### Data set on crystals of two elements, with formation energy, volume per atom and density

Listed are 8 crystals of two elements with their formation energy, volume per atom and density, as calculated in VASP 6.6.1 with r2SCAN. Unlike the other columns, the mean atomic mass followed directly from the formula.

| crystal | mean atomic mass (u) | formation energy (eV/atom) | volume per atom (Å³) | density (g/cm³) |
|---|---|---|---|---|
| HgSe (zinc blende) | 139.8 | -0.2407 | 29.69 | 7.817 |
| PtTe (NiAs type) | 161.3 | -0.1955 | 21.90 | 12.234 |
| AuPd (Fd-3m) | 151.7 | -0.0799 | 16.23 | 15.517 |
| Li2Ge5 (P4/mbm) | 53.9 | -0.0195 | 16.52 | 5.415 |
| Si11Sn (C2) | 35.6 | 0.0456 | 21.13 | 2.801 |
| Ge3Sn (P-6m2) | 84.1 | 0.0577 | 25.81 | 5.413 |
| Ti2Ta (Cmcm) | 92.2 | 0.0869 | 17.62 | 8.690 |
| Ge3As4 (P6_3) | 73.9 | 0.1819 | 26.77 | 4.587 |

On the whole, a higher density went with a higher mean atomic mass in this table. The comparison of AuPd with PtTe ran the other way. With 15.517 g/cm³ against 12.234 g/cm³, AuPd had the higher density, yet its mean atomic mass of 151.7 u was lower than the 161.3 u of PtTe. The lower density of PtTe compared with AuPd, despite its heavier atoms, came from the volume per atom: 21.90 Å³ for PtTe against 16.23 Å³ for AuPd. Density is mean atomic mass over volume per atom, so the extra volume outweighed the heavier atoms. In density, the table spanned 2.801 g/cm³ (Si11Sn) to 15.517 g/cm³ (AuPd).